The band gap, mean nearest-neighbour distance and ionisation energy of films with (110) faces that contain phosphorus

This table holds calculated values, not measured ones: the band gap, mean nearest-neighbour distance and ionisation energy of 12 films with (110) faces that contain phosphorus, obtained with PBEsol in the unnamed code.

```
crystal           crystal structure                     film  band gap (eV)  mean nearest-neighbour distance (Å)  ionisation energy (eV)
In5As3P2(110)                     –   11 Å, P at the surface            0.7                                 2.58                    5.02
InP(110)                zinc blende                   10.4 Å            1.0                                 2.53                    5.19
Al7As5P2(110)                     –   14 Å, P at the surface            0.7                                 2.41                    5.43
AlInP2(110)                  Pmc2_1                   10.4 Å            1.5                                 2.38                    5.46
Ga2AsP(110)                   I-42d                    5.9 Å            0.2                                 2.37                    5.18
GaAlP2(110)                  Pmc2_1                   10.0 Å            1.5                                 2.32                    5.48
CdSiP2(110)                   I-42d                   14.0 Å            1.1                                 2.30                    5.53
GaP(110)                zinc blende                    3.8 Å            1.8                                 2.28                    5.59
Be5Sn5Sb4P6(110)                  –  10 Å, Sb at the surface            0.4                                 2.28                    4.64
CuP2(110)                    P2_1/c                    3.5 Å            0.3                                 2.23                    4.88
BeSnP2(110)                   I-42d                    7.6 Å            0.6                                 2.22                    5.27
YPO4(110)                  I4_1/amd                   12.2 Å            4.9                                 1.67                    7.43
```

I find the largest band gap for YPO4(110), 4.9 eV, and the smallest for Ga2AsP(110), 0.2 eV. On the whole, the ionisation energy is higher where the band gap is larger, though not in every case. Be5Sn5Sb4P6(110) and Ga2AsP(110) go against this: with 0.4 eV against 0.2 eV, Be5Sn5Sb4P6(110) has the larger band gap, while its ionisation energy (4.64 eV) is lower than that of Ga2AsP(110) (5.18 eV).